Listed below are 7 crystals that contain hydrogen. Their band gaps were calculated in ABINIT with PBE. Structures were relaxed beforehand with PBEsol. Mean atomic mass: from the formula, not from the calculations.

| crystal | band gap (eV) | mean atomic mass (u) |
|---|---|---|
| ZrCdH6 (R-3m) | 0.00 | 26.21 |
| AgHgH3 (cubic perovskite) | 0.00 | 62.30 |
| BaCuH3 (cubic perovskite) | 0.00 | 40.78 |
| SrGaGeH (P3m1) | 0.50 | 57.75 |
| AgH2ClO (Cmcm) | 1.77 | 32.27 |
| LiH (rock salt) | 2.97 | 3.97 |
| AlH3 (Pnnm) | 3.21 | 7.50 |

Mostly, a crystal with a higher mean atomic mass has a smaller band gap. SrGaGeH and ZrCdH6 go against this. SrGaGeH has the higher mean atomic mass (57.75 u against 26.21 u) but a larger band gap (0.50 eV against 0.00 eV).